Calculations with RPBE in GPAW supply the electron affinity and ionisation energy of 10 single layers, and the table collects the results. Before these calculations, the crystal structures had been relaxed with a different method, namely PBE.

```
crystal        electron affinity (eV)  ionisation energy (eV)
TiSnS4                            6.2                   6.369
ZrTiSn2S8                         6.2                   6.437
ZrSnS4                            6.2                   6.552
TaRhS4                            5.3                   5.839
As2Se3                            4.4                   5.104
Bi2Se3                            4.4                   5.561
Sb2Se3                            4.3                   5.125
Sb2Te3                            4.2                   4.962
LaBiS2O                           4.2                   5.141
Al7GaTe2Se2S4                     3.5                   5.121
```

A mean electron affinity of 6.2 eV is found for the 3 crystals that contain tin, against 4.3 eV for all the rest. A general trend links the two properties, in that a higher ionisation energy usually comes with a larger electron affinity. LaBiS2O and As2Se3 run against this tendency. LaBiS2O has the higher ionisation energy (5.141 eV against 5.104 eV), while its electron affinity of 4.2 eV is smaller than the 4.4 eV of As2Se3.